Below are the volume per atom, density and formation energy of 8 crystals of three elements. All values were calculated with r2SCAN using the unnamed code.

```
crystal     structure  volume per atom (Å³)  density (g/cm³)  formation energy (eV/atom)
TaAgPt3            Cm                  15.9           18.279                      -0.451
ZrHfPd6        P4/mmm                  15.9           11.873                      -0.851
Al5Cu3Pt2      P4/mmm                  13.6            8.735                      -0.523
TaAgS3           Cmcm                  18.6            6.864                      -0.821
Co3Pt2Si10       R-3m                  13.8            6.795                      -0.419
GaInN2           P3m1                  13.4            6.561                      -0.292
TiMoC2          P-3m1                  10.7            6.532                      -0.297
LiSbSe2        P2_1/m                  24.7            4.817                      -0.701
```

As a rough rule here, the higher the formation energy, the smaller the volume per atom. Compare LiSbSe2 with ZrHfPd6. The formation energy is higher for LiSbSe2 (-0.701 eV/atom against -0.851 eV/atom), but the volume per atom of LiSbSe2 is larger (24.7 Å³ against 15.9 Å³). Of the crystals in the table, GaInN2 has the highest formation energy, at -0.292 eV/atom, and ZrHfPd6 the lowest, at -0.851 eV/atom.